## Crystals of four elements: minimum direct gaps

Using PBE0 in VASP, we obtained the minimum direct gaps of 18 crystals of four elements. The table shows them. Structural relaxation was done separately, with PBE. The mean atomic mass follows directly from the composition. It is not computed.

```
crystal             minimum direct gap (eV)  mean atomic mass (u)
ScGaBN3 (P3m1)                         4.21                    28
YScAlN3 (P3m1)                         3.37                    34
ZrHfSi2O8 (Cmm2)                       5.35                    38
HfCdSi2O7 (C2)                         6.23                    42
AlIn2Cu3O6 (C2/m)                      2.73                    45
Mg4TeSe2S (P3m1)                       3.11                    52
Sr2TiPbO6 (P4mm)                       3.22                    53
KScHf2O6 (Amm2)                        6.26                    54
Al4Te2SeS (Pm)                         2.91                    59
Rb3K3Ag2O2 (Pmmm)                      1.75                    62
AlGaSbP (Pm)                           1.56                    62
Ba2TiPbO6 (P4/mmm)                     1.78                    63
Ba3MgP2O (P4/mmm)                      1.97                    73
YTaPb2O6 (Amm2)                        4.89                    78
ScTaPb2S6 (C2/m)                       2.15                    83
Mg2Hg2TeSe3 (P3m1)                     1.44                   102
HgPbSeS (P3m1)                         1.53                   130
CdPbTeSe (Pmm2)                        2.53                   132
```

The mean atomic mass largely runs against the minimum direct gap. Crystals with a larger minimum direct gap mostly show a lower mean atomic mass. Compare YTaPb2O6 with AlIn2Cu3O6. The minimum direct gap of YTaPb2O6 is larger, at 4.89 eV against 2.73 eV. But its mean atomic mass is higher, at 78 u against 45 u.